### Calculated mean nearest-neighbour distance and work function for films that contain palladium

The table lists the mean nearest-neighbour distance and work function of 14 films that contain palladium, calculated with LDA in VASP.

| crystal | crystal structure | film | mean nearest-neighbour distance (Å) | work function (eV) |
|---|---|---|---|---|
| Pd3Ir(10-10) | P-3m1 | 7.0 Å | 2.6278 | 5.64 |
| AuPd(11-20) | R-3m | 8.4 Å | 2.7148 | 5.45 |
| CoPd(10-10) | P-3m1 | 6.8 Å | 2.4304 | 5.39 |
| PdRu3(10-10) | – | 9 Å, Pd at the surface | 2.6080 | 5.34 |
| PdRu2(111) | – | 13 Å, Pd at the surface | 2.5984 | 5.31 |
| Ni5Pd2(100) | C2/m | 8.3 Å | 2.4015 | 5.19 |
| Pd4S(100) | P-42_1c | 7.6 Å | 2.2645 | 5.18 |
| Co3Pd4(100) | C2/m | 10.5 Å | 2.4891 | 5.13 |
| PdSe2(100) | Pa-3 | 12.4 Å | 2.4537 | 5.09 |
| CuAgPd(001) | – | 9 Å, Cu at the surface | 2.4973 | 5.07 |
| PdPTe(010) | Cm | 7.3 Å | 2.3650 | 4.89 |
| AgAuPdSn(10-10) | – | 7 Å, Pd at the surface | 2.6305 | 4.83 |
| ZnPd(11-20) | R-3m | 4.2 Å | 2.5509 | 4.76 |
| Zn2Hg3Pd5(110) | – | 11 Å, Zn at the surface | 2.6800 | 4.64 |

There is no evident relation between work function and mean nearest-neighbour distance in these data. The work function ranges from 4.64 eV for Zn2Hg3Pd5(110) to 5.64 eV for Pd3Ir(10-10).